Table: product of resistivity and mean free path and c-axis Drude plasma energy of crystals of two elements

Values of product of resistivity and mean free path and c-axis Drude plasma energy were calculated for 15 crystals of two elements using PBE in SIESTA 5.4.2 and are tabulated here. The calculations use geometries relaxed earlier with PBEsol. The column for mean atomic mass is derived from the formula of each crystal and involves no calculation.

| crystal | resistivity × mean free path (×10⁻¹⁶ Ω m²) | c-axis Drude plasma energy (eV) | mean atomic mass (u) |
|---|---|---|---|
| Y2C (R-3m) | 17.697 | 1.823 | 63 |
| WSi2 (I4/mmm) | 48.460 | 3.014 | 80 |
| WC (WC type) | 25.296 | 3.247 | 98 |
| InBi (P4/nmm) | 27.960 | 3.331 | 162 |
| TaN (NiAs type) | 15.460 | 4.529 | 97 |
| CuRh (P3m1) | 7.197 | 5.060 | 83 |
| CaLi (CsCl type) | 11.002 | 5.541 | 24 |
| CuRh (P4/mmm) | 4.440 | 5.802 | 83 |
| NiRu (R-3m) | 4.592 | 6.706 | 80 |
| AlCu (P3m1) | 10.085 | 7.068 | 45 |
| NaHg2 (P6/mmm) | 12.571 | 8.128 | 141 |
| AuBi (P4/mmm) | 8.719 | 8.540 | 203 |
| CuAu (P4/mmm) | 8.224 | 8.557 | 130 |
| AlCu (P4/mmm) | 8.262 | 9.133 | 45 |
| IrRu (R-3m) | 3.991 | 9.610 | 147 |

There is an inverse tendency: where the c-axis Drude plasma energy is higher, the product of resistivity and mean free path is usually smaller. The tendency does not hold for NaHg2 and CuRh (P3m1). Although NaHg2 has a higher c-axis Drude plasma energy (8.128 eV against 5.060 eV), its product of resistivity and mean free path is larger (12.571 ×10⁻¹⁶ Ω m² against 7.197 ×10⁻¹⁶ Ω m²).